Distance to the site's neighbours, change in volume per atom and density of states near the Fermi level of point defects in crystals that contain titanium

The table lists the distance to the site's neighbours, change in volume per atom and density of states near the Fermi level of 13 point defects in crystals that contain titanium, as calculated with PBEsol in VASP.

| crystal | crystal structure | defect | mean distance to neighbours (Å) | change in volume (%) | DOS within 0.4 eV of the Fermi level (states/eV per atom) |
|---|---|---|---|---|---|
| Ti3Nb3Al2C4 | P3m1 | 25% Hg | 3.06 | 1.49 | 0.367 |
| Ti8Si7Ge | Fmmm | As-doped, cell of 32 atoms | 2.80 | 1.76 | 0.599 |
| TiMo2 | Fmmm | 8.33% Zr | 2.77 | 0.91 | 0.963 |
| Zr2TiNiSi4 | Pm | 12.5% Ga | 2.65 | 1.05 | 0.536 |
| Zr4TiN5 | R-3m | 20% S | 2.63 | 9.17 | 0.416 |
| Sc3TiN4 | Pm-3m | 8.33% Cd | 2.30 | 1.31 | 0.166 |
| ZrTi2C | P6_3/mmc | 12.5% P | 2.29 | 2.40 | 0.889 |
| Ti2CuS4 | spinel | Ga-doped, cell of 28 atoms | 2.27 | 1.15 | 0.541 |
| Ti3NbC4 | Pmmm | 6.25% B | 2.21 | 0.62 | 0.246 |
| TiNb2CN2 | Imm2 | 10% Hf | 2.20 | 0.66 | 0.361 |
| HfTi2N3 | I4/mmm | V-doped, cell of 30 atoms | 2.12 | -2.19 | 0.419 |
| Ti8N5 | P-4m2 | C-doped, cell of 26 atoms | 2.10 | 0.77 | 0.540 |
| Sr2TiTaO6 | I4/m | Zr-doped, cell of 40 atoms | 2.07 | 0.73 | 0.192 |

Where the distance to the site's neighbours is larger, the change in volume per atom is usually larger too. TiMo2 with 8.33% Zr does not follow this tendency. Compared with ZrTi2C with 12.5% P, it has the larger distance to the site's neighbours (2.77 Å against 2.29 Å), but the smaller change in volume per atom (0.91 % against 2.40 %).